Calculations with PBEsol in GPAW were carried out for 16 crystals of three elements, and the resulting minimum direct gaps are tabulated below. The calculations were performed on structures previously relaxed with r2SCAN. No calculation is needed for the mean atomic mass, which is determined by the formula of each crystal.

| crystal | mean atomic mass (u) | minimum direct gap (eV) |
|---|---|---|
| InP3O9 (Cc) | 27.1 | 4.7 |
| Hf3SnO8 (P-43m) | 65.2 | 4.0 |
| BaGeO3 (P2_12_12_1) | 51.6 | 3.8 |
| NaReO4 (I4_1/a) | 45.5 | 3.5 |
| NaCO2 (P2_1/c) | 16.7 | 3.4 |
| HfSnO4 (P2_1/m) | 60.2 | 2.9 |
| Cs2SnCl6 (Fm-3m) | 66.4 | 2.6 |
| TiGeO4 (I-4m2) | 30.7 | 2.5 |
| WGeO5 (I4mm) | 48.1 | 2.2 |
| Cs3PdF5 (P4/mbm) | 66.7 | 2.2 |
| HfSnO4 (I4_1md) | 60.2 | 2.1 |
| MgZnO2 (Cm) | 30.4 | 1.8 |
| Zr3Ge3N8 (R-3m) | 43.1 | 1.4 |
| Cs3NiF5 (P4/mbm) | 61.4 | 1.2 |
| GeSn3O8 (Pmmm) | 46.4 | 0.6 |
| NbCu3S4 (I-42m) | 51.5 | 0.5 |

- When the minimum direct gap is compared with the mean atomic mass, no consistent pattern is found for these crystals.
- The minimum direct gap ranges from 0.5 eV for NbCu3S4 to 4.7 eV for InP3O9.
- A mean minimum direct gap of 2.9 eV is obtained for the 11 crystals that contain oxygen, and one of 1.6 eV for the rest.